For 7 point defects in crystals that contain nitrogen we computed the change in volume per atom and distance to the site's neighbours at the GFN1-xTB level in tblite. The results are given in the following table.

| crystal | crystal structure | defect | change in volume (%) | mean distance to neighbours (Å) |
|---|---|---|---|---|
| TiN | I4/mmm | Cl-doped, −1% biaxial strain in the (001) plane, cell of 32 atoms | 2.6 | 2.3137 |
| Ti6C5N | C2/m | O-doped, cell of 36 atoms | 0.1 | 2.1816 |
| ZrTi4N5 | I4/m | O-doped, cell of 30 atoms | 0.5 | 2.1628 |
| HfTi4N5 | I4/m | 25% Zr | 0.0 | 2.1434 |
| Ti3VC2N2 | R3m | 25% S | 6.1 | 2.3800 |
| HfTi7N8 | C2/m | 6.25% O | 0.3 | 2.1476 |
| TiVCN | R3m | 14.3% Sn | −0.6 | 2.1183 |

On the whole, the change in volume per atom goes up with the distance to the site's neighbours: where the distance to the site's neighbours is larger, the change in volume per atom is mostly larger too. The trend does not hold for O-doped Ti6C5N and O-doped ZrTi4N5. The distance to the site's neighbours is 2.1816 Å for O-doped Ti6C5N and 2.1628 Å for O-doped ZrTi4N5, while the change in volume per atom is 0.1 % for O-doped Ti6C5N, which is smaller than the 0.5 % of O-doped ZrTi4N5. Of all the crystals listed, Ti3VC2N2 with 25% S has the largest change in volume per atom at 6.1 %, while TiVCN with 14.3% Sn has the smallest at −0.6 %.